For this exercise, the effective electron mass and minimum direct gap of 14 crystals of three elements were calculated with r2SCAN, using VASP, and collected in the table below. The calculations started from structures that had been relaxed with r2SCAN+D3(BJ). Only the mean atomic mass was independent of the calculations, being fixed by the formula of each crystal.

```
crystal           mean atomic mass (u)  electron mass (mₑ)  minimum direct gap (eV)
H2C7S6 (P-1)                     18.56                2.42                      1.2
As3PS6 (Pm)                      44.81                0.30                      0.8
Cd2SO4 (P2/c)                    45.84                0.37                      2.9
ZrNCl (R-3m)                     46.89                0.81                      2.5
MgSn5O6 (Cm)                     59.49                0.33                      1.5
ZrSeS (P3m1)                     67.42                0.62                      1.6
Mo2Se3S (Imm2)                   76.81                0.65                      1.2
GaIn2Se3 (P1)                    89.38                0.13                      1.0
In6Se5S (Cm)                     92.99                0.13                      0.9
AsPTe3 (C2/m)                    97.74                0.13                      0.6
MoTeSe (P6_3mc)                 100.84                0.55                      1.3
Hf2Se3S (P3m1)                  104.33                0.51                      1.6
In2TeSe (P6_3mc)                109.05                0.10                      0.6
Bi2Te2S (R-3m)                  141.04                0.11                      0.6
```

- We split the table into the 4 crystals that contain tellurium and the others. The mean minimum direct gap was 0.8 eV for the first group and 1.5 eV for the second.
- The table showed a tendency for the minimum direct gap to be larger in crystals whose effective electron mass was larger.
- For H2C7S6 compared with Cd2SO4, the tendency was reversed. The effective electron mass was 2.42 mₑ against 0.37 mₑ, while the minimum direct gap was 1.2 eV against 2.9 eV, so H2C7S6 had the larger effective electron mass and still the smaller minimum direct gap.